Results for films that contain silicon: density of states near the Fermi level and work function

The table below lists the density of states near the Fermi level and work function of 15 films that contain silicon, calculated with r2SCAN in VASP. Structural relaxation was done beforehand, with PBE.

| crystal | crystal structure | film | DOS within 0.2 eV of the Fermi level (states/eV per atom) | work function (eV) |
|---|---|---|---|---|
| Zr3Si2(100) | – | 11 Å, Si at the surface | 0.9 | 3.5 |
| TiRuSi(001) | Pnma | 7.2 Å | 1.0 | 3.6 |
| TiCoSi(001) | Pnma | 6.9 Å | 1.0 | 3.8 |
| ZrSi(010) | Pnma | 3.8 Å | 0.5 | 3.9 |
| LaIr2Si2(100) | I4/mmm | 4.1 Å | 0.7 | 4.1 |
| HfSiTe(100) | P4/nmm | 9.1 Å | 0.5 | 4.3 |
| TiSi2(100) | Cmcm | 5.3 Å | 0.8 | 4.5 |
| TiPtSiGe(100) | Pmn2_1 | 5.4 Å | 0.6 | 4.6 |
| WSi2(001) | I4/mmm | 7.9 Å | 0.5 | 4.6 |
| CoPdSi2(100) | P2_1 | 9.3 Å | 0.4 | 4.6 |
| Ni2SiGe(110) | Pmm2 | 9.1 Å | 0.3 | 4.7 |
| PdPtSi2(001) | P2_1/m | 18.2 Å | 0.3 | 4.8 |
| PtSi(001) | Pnma | 6.0 Å | 0.5 | 4.8 |
| Ni2Si(100) | Pnma | 5.0 Å | 0.7 | 4.9 |
| PtIrSi2(010) | P2_1/m | 8.9 Å | 0.4 | 4.9 |

Of the crystals in the table, 4 contain platinum. Their mean work function is 4.8 eV, whereas that of the rest is 4.2 eV. If the crystals are compared in pairs, the one with the larger work function usually has the lower density of states near the Fermi level. Ni2Si(100) and CoPdSi2(100) go against this tendency. The work function is larger for Ni2Si(100) (4.9 eV) than for CoPdSi2(100) (4.6 eV), whereas the density of states near the Fermi level of Ni2Si(100), 0.7 states/eV per atom, is higher than that of CoPdSi2(100), 0.4 states/eV per atom.